The table below lists the calculated substitution energy and distance to the site's neighbours of 10 point defects in crystals that contain oxygen. All values were obtained with PBEsol in SIESTA 5.4.2.

| crystal | crystal structure | defect | substitution energy (eV) | mean distance to neighbours (Å) |
|---|---|---|---|---|
| SnO2 | P4_2/mnm | Y-doped, cell of 24 atoms | -3.1 | 2.21 |
| WSnO5 | Pmc2_1 | Al-doped, cell of 28 atoms | -2.2 | 1.93 |
| Cs2CdSe2O6 | R-3m | Al-doped, cell of 44 atoms | -1.7 | 1.98 |
| Ba2LaNbO6 | C2/m | F-doped, cell of 30 atoms | 0.1 | 2.26 |
| SrCuO2 | P4/mmm | Bi-doped, cell of 32 atoms | 0.2 | 2.20 |
| W3MoO12 | Pmm2 | V-doped, cell of 32 atoms | 1.4 | 1.82 |
| AlGaAg2O4 | P-3m1 | Si-doped, cell of 32 atoms | 1.8 | 1.85 |
| BiSbO4 | Cmmm | N-doped, cell of 24 atoms | 3.9 | 2.02 |
| ZnO | wurtzite | Rh-doped, cell of 36 atoms | 4.4 | 2.11 |
| Si3Bi2O9 | P6_3/m | Se-doped, cell of 28 atoms | 4.7 | 2.26 |

No clear connection between the substitution energy and the distance to the site's neighbours can be seen in these data. At the upper end of the substitution energy column stands Se-doped Si3Bi2O9 with 4.7 eV. At the lower end stands Y-doped SnO2 with -3.1 eV. The defects are treated as neutral. Atoms added or removed are exchanged with the pure elements, and the energies are given on that basis.